We calculated the formation energy, mean nearest-neighbour distance and density of 17 crystals of space group P3m1 with LDA. The calculations used GPAW 26.7.0. The table gives the results. The column for mean atomic mass is derived from the formula rather than calculated.

| crystal | formation energy (eV/atom) | mean nearest-neighbour distance (Å) | density (g/cm³) | mean atomic mass (u) |
|---|---|---|---|---|
| InBP2 | 0.13 | 2.108 | 4.5 | 46.89 |
| ZnBeCdTe3 | -0.32 | 2.529 | 5.9 | 94.93 |
| CdHgTeSe | -0.29 | 2.651 | 7.1 | 129.89 |
| Ge2PbTe2Se | -0.22 | 2.866 | 7.3 | 114.44 |
| MgCd2Se3 | -0.77 | 2.570 | 5.1 | 81.01 |
| GaInBiAs | -0.08 | 2.555 | 6.8 | 117.11 |
| HfTaC | -0.63 | 2.193 | 14.4 | 123.82 |
| SiGe2C3 | 0.28 | 1.799 | 5.1 | 34.90 |
| MgZnCd2S4 | -0.93 | 2.390 | 4.2 | 55.34 |
| Ga6SbAs5 | -0.27 | 2.449 | 5.5 | 76.23 |
| Si2Ge3Sn | 0.07 | 2.417 | 4.7 | 65.46 |
| Ga2In2Se3S | -0.53 | 2.500 | 5.3 | 79.76 |
| MgZnCd2Te4 | -0.47 | 2.696 | 5.5 | 103.11 |
| Mg2SeS | -1.37 | 2.459 | 2.8 | 39.91 |
| ZrSi7C8 | -0.16 | 1.897 | 3.7 | 23.99 |
| AlGa2As3 | -0.37 | 2.436 | 4.8 | 65.20 |
| CdSiBi2 | 0.34 | 2.694 | 7.2 | 139.61 |

A trend links the two properties. When the mean atomic mass is higher, the mean nearest-neighbour distance is usually larger as well. HfTaC and Ga2In2Se3S go against this trend. The mean atomic mass of HfTaC is higher (123.82 u against 79.76 u). Yet its mean nearest-neighbour distance is smaller: 2.193 Å against 2.500 Å.

CdHgTeSe and Ge2PbTe2Se also break the trend. CdHgTeSe has the higher mean atomic mass (129.89 u vs. 114.44 u), yet its mean nearest-neighbour distance is smaller than that of Ge2PbTe2Se (2.651 Å vs. 2.866 Å). Ge2PbTe2Se has the largest mean nearest-neighbour distance, 2.866 Å. SiGe2C3 has the smallest mean nearest-neighbour distance, 1.799 Å.